Calculated with PBE in VASP, the effective electron mass and band gap of 20 crystals that contain cadmium are set out below.

```
crystal       structure  electron mass (mₑ)  band gap (eV)
Cd4Te2SeS            Pm               0.055            0.3
ZnCd2Te3             Cm               0.058            0.6
ZnCd4Te2Se2S         Cm               0.059            0.4
Cd3HgS4              Cm               0.081            0.6
MgCd3Te4           Amm2               0.083            0.9
MgZnCd2Te3Se       Pmm2               0.091            0.9
Zn4CdTe2S3          R3m               0.104            0.3
Mg2Cd3TeSe4          Cm               0.117            1.0
Zn3Cd5SeS7          R3m               0.124            1.1
Mg3Cd3Te5Se          Cm               0.130            1.3
BeCd3Se2S2         P3m1               0.131            1.0
MgZnCd2O4          Amm2               0.155            0.6
CaZnCd2O4            Cm               0.172            0.7
CaZnCd2O4            Pm               0.180            0.7
Cd2Sn3O8           C2/m               0.208            1.1
Mg3Zn2CdO6           Pm               0.227            1.2
Mg3CdO4            P3m1               0.328            1.2
HfCdSi2O7            C2               0.485            3.6
Sc2CdO4             I-4               0.624            2.8
CdTiO3              R-3               2.192            2.9
```

At 2.192 mₑ, the effective electron mass of CdTiO3 is the largest in the table. The effective electron mass of Cd4Te2SeS, at 0.055 mₑ, is the smallest. The band gaps and effective electron masses broadly rise together: crystals with a larger band gap mostly show a larger effective electron mass. The tendency does not hold for Zn3Cd5SeS7 and CaZnCd2O4 (Pm). Here the crystal with the larger band gap, Zn3Cd5SeS7 (1.1 eV against 0.7 eV), has the smaller effective electron mass (0.124 mₑ against 0.180 mₑ). The comparison of MgCd3Te4 with MgZnCd2O4 gives a further exception. The band gap is 0.9 eV for MgCd3Te4 and 0.6 eV for MgZnCd2O4, so MgCd3Te4 has the larger band gap, yet its effective electron mass of 0.083 mₑ is smaller than the value of 0.155 mₑ for MgZnCd2O4.